A survey of mean nearest-neighbour distance and ionisation energy in films that contain cadmium

What follows is a table of 14 films that contain cadmium, each given with its mean nearest-neighbour distance and ionisation energy. None of these figures was measured: they come from calculations with PBE, carried out in the unnamed code.

```json
[
  {"crystal": "CdSe(11-20)", "crystal structure": "NiAs type", "film": "10.2 Å", "mean nearest-neighbour distance (Å)": 2.7105, "ionisation energy (eV)": 5.57},
  {"crystal": "ZnCdTe2(11-20)", "crystal structure": "P3m1", "film": "9.0 Å", "mean nearest-neighbour distance (Å)": 2.6952, "ionisation energy (eV)": 5.42},
  {"crystal": "Cd2TeSe(11-20)", "crystal structure": "R3m", "film": "4.5 Å", "mean nearest-neighbour distance (Å)": 2.6549, "ionisation energy (eV)": 5.58},
  {"crystal": "CdHgTeS(11-20)", "crystal structure": "R3m", "film": "6.7 Å", "mean nearest-neighbour distance (Å)": 2.6006, "ionisation energy (eV)": 5.43},
  {"crystal": "CdPbSeS(11-20)", "crystal structure": "R3m", "film": "6.3 Å", "mean nearest-neighbour distance (Å)": 2.5810, "ionisation energy (eV)": 5.37},
  {"crystal": "Cd4SeS3(11-20)", "crystal structure": "P3m1", "film": "10.6 Å", "mean nearest-neighbour distance (Å)": 2.5358, "ionisation energy (eV)": 5.92},
  {"crystal": "Li4CdP2(11-20)", "crystal structure": "R-3m", "film": "6.6 Å", "mean nearest-neighbour distance (Å)": 2.4301, "ionisation energy (eV)": 4.20},
  {"crystal": "ZnCd3Se2S2(010)", "crystal structure": "Cm", "film": "4.2 Å", "mean nearest-neighbour distance (Å)": 2.4160, "ionisation energy (eV)": 5.90},
  {"crystal": "Zn3CdSe2S2(11-20)", "crystal structure": "P3m1", "film": "10.0 Å", "mean nearest-neighbour distance (Å)": 2.3981, "ionisation energy (eV)": 5.74},
  {"crystal": "BeCdSn2P4(100)", "crystal structure": "I-4", "film": "11.3 Å", "mean nearest-neighbour distance (Å)": 2.3317, "ionisation energy (eV)": 4.88},
  {"crystal": "MgCd3O4(010)", "crystal structure": "Cm", "film": "5.3 Å", "mean nearest-neighbour distance (Å)": 2.0466, "ionisation energy (eV)": 5.70},
  {"crystal": "MgZn3Cd2O6(10-10)", "crystal structure": "P31m", "film": "15.3 Å", "mean nearest-neighbour distance (Å)": 1.9973, "ionisation energy (eV)": 5.74},
  {"crystal": "Mg2CdO3(10-10)", "crystal structure": "P-3m1", "film": "5.4 Å", "mean nearest-neighbour distance (Å)": 1.9662, "ionisation energy (eV)": 2.79},
  {"crystal": "V2Cd2O7(110)", "crystal structure": "C2/m", "film": "5.5 Å", "mean nearest-neighbour distance (Å)": 1.8077, "ionisation energy (eV)": 7.25}
]
```

The largest mean nearest-neighbour distance in the table belongs to CdSe(11-20) (2.7105 Å), the smallest to V2Cd2O7(110) (1.8077 Å). The ionisation energy does not appear to follow the mean nearest-neighbour distance in any recognisable way here.